Calculations with PBE in VASP 6.6.1 gave the band gaps listed here. The table holds 7 crystals of space group I4/mcm that contain oxygen. These calculations start from structures relaxed with PBEsol. The mean atomic mass does not depend on the method. It follows from the formula.

```
crystal  band gap (eV)  mean atomic mass (u)
RuPbO3            0.00                  71.3
SrTaNO2           0.88                  62.9
BaZrO3            3.26                  55.3
SrTiO3            1.99                  36.7
SrNbO3            0.00                  45.7
SrRuO3            0.00                  47.3
SrHfO3            4.20                  62.8
```

The mean atomic mass of SrTaNO2 is 62.9 u. For SrHfO3, it is 62.8 u, nearly the same. But the band gap values are 0.88 eV and 4.20 eV. Mean atomic mass does not tell us much about band gap here. There is no clear pattern.